**Results for crystals of space group I4mm: volume per atom and density**

Below are the volume per atom and density of 19 crystals of space group I4mm. They were calculated with the unnamed code, using PBE. The column for mean atomic mass was derived from the chemical formula, not calculated. The calculations used PBE, which usually gives slightly larger volumes than measured and hence slightly lower densities.

```
crystal   mean atomic mass (u)  volume per atom (Å³)  density (g/cm³)
Ga2GeSe3                 74.83                 26.16              4.8
BaB                      74.07                 29.30              4.2
SnPb3O4                 100.54                 21.71              7.7
InBi3O                  151.55                 28.28              8.9
ZrHfAu                  155.56                 21.00             12.3
IrP                     111.60                 14.97             12.4
KTaO3                    53.61                 17.89              5.0
LaAl3N2                  41.31                 15.99              4.3
Sn3PbO4                  78.42                 19.50              6.7
TiC                      29.94                 10.17              4.9
InSb                    118.29                 29.08              6.8
TaBi2O5                  84.86                 16.03              8.8
GaSb                     95.74                 26.39              6.0
GaP                      50.35                 18.43              4.5
TaMo2C3                  68.15                 12.99              8.7
Mg3ZnC                   30.06                 17.60              2.8
BaTlN                   118.57                 34.58              5.7
TaTe2H                  109.29                 20.86              8.7
Al                       26.98                 16.93              2.6
```

- A higher density generally went together with a higher mean atomic mass.
- One exception was TaBi2O5: its density was higher than that of BaTlN (8.8 g/cm³ against 5.7 g/cm³), yet its mean atomic mass was lower (84.86 u against 118.57 u).
- Although its atoms were heavier, BaTlN was the less dense of the two because they took up more room, with a volume per atom of 34.58 Å³ against 16.03 Å³ for TaBi2O5.
- Of all entries, the density of IrP was highest (12.4 g/cm³), and that of Al was lowest (2.6 g/cm³).
- Although InBi3O and TaBi2O5 were nearly matched in density (8.9 g/cm³ against 8.8 g/cm³), the mean atomic mass came out at 151.55 u for InBi3O and 84.86 u for TaBi2O5.